For 10 point defects in crystals that contain iron, density of states near the Fermi level and maximum atomic spin moment were calculated with r2SCAN+rVV10 in the unnamed code, and the table gives the results. All calculations use structures relaxed with PBEsol.

| crystal | crystal structure | defect | DOS within 0.4 eV of the Fermi level (states/eV per atom) | max. spin moment of an atom (μB) |
|---|---|---|---|---|
| FeCo2Pt | Pmmm | Co vacancy, cell of 31 atoms | 0.840 | 3.035 |
| FeNi3 | I4/mmm | Au-doped, cell of 32 atoms | 0.746 | 3.097 |
| Fe6AuPt | P4/mmm | Au-on-Fe antisite (next to 8 Fe and 4 Pt), cell of 32 atoms | 0.730 | 2.989 |
| Fe2Si | I4/mmm | Sb-doped, cell of 27 atoms | 0.656 | 2.314 |
| FeNi2Ge | P4/mmm | 12.5% Bi | 0.625 | 2.746 |
| ZnFe2Ni3 | Pmmm | Fe-on-Ni antisite (next to 4 Fe, 4 Ni and 4 Zn), cell of 36 atoms | 0.623 | 2.909 |
| Fe4Ni7Pt5 | Cmm2 | 10% Ir | 0.577 | 3.350 |
| Fe3Sn | P6_3/mmc | Bi-doped, cell of 24 atoms | 0.511 | 2.667 |
| FeP | Pnma | Te-doped, +4.5% biaxial strain in the (001) plane, cell of 32 atoms | 0.216 | 1.349 |
| Cr2FeO4 | spinel | Li interstitial, cell of 29 atoms | 0.178 | 3.150 |

Knowing the maximum atomic spin moment of a crystal here says little about its density of states near the Fermi level.